**Crystals of two elements: minimum direct gap, isotopically pure lattice thermal conductivity at 300 K, mean nearest-neighbour distance and maximum zone-centre phonon frequency without LO shift**

Below are 8 crystals of two elements with their minimum direct gap, isotopically pure lattice thermal conductivity at 300 K, mean nearest-neighbour distance and maximum zone-centre phonon frequency without LO shift. All values come from r2SCAN+D3(BJ) calculations run in the unnamed plane-wave code.

```
crystal  structure  minimum direct gap (eV)  lattice thermal conductivity at 300 K, single isotopes (W/(m K))  mean nearest-neighbour distance (Å)  max. phonon at Γ, no LO shift (cm⁻¹)
MoS2      P6_3/mmc                     1.75                                                             83.31                                2.400                                476.24
WSe2      P6_3/mmc                     1.61                                                             43.38                                2.528                                311.22
HfS2          R-3m                     2.32                                                             13.19                                2.541                                335.53
InS            R3m                     1.24                                                             11.99                                2.521                                296.22
InS          P-6m2                     1.24                                                             11.08                                2.521                                296.28
InTe           R3m                     0.77                                                              5.96                                2.813                                205.89
HfS2         Fd-3m                     0.87                                                              5.53                                2.542                                340.53
InTe         P-6m2                     0.76                                                              5.31                                2.813                                206.27
```

There is a general tendency for the isotopically pure lattice thermal conductivity at 300 K to be higher in crystals where the minimum direct gap is larger. Compare HfS2 (R-3m) and MoS2: the minimum direct gap of HfS2 (R-3m) is larger (2.32 eV against 1.75 eV), while its isotopically pure lattice thermal conductivity at 300 K of 13.19 W/(m K) is lower than the 83.31 W/(m K) of MoS2. Among the 4 crystals that contain indium, the isotopically pure lattice thermal conductivity at 300 K averages 8.59 W/(m K). The other crystals average 36.35 W/(m K). MoS2 has the highest isotopically pure lattice thermal conductivity at 300 K, at 83.31 W/(m K). InTe (P-6m2) has the lowest, at 5.31 W/(m K).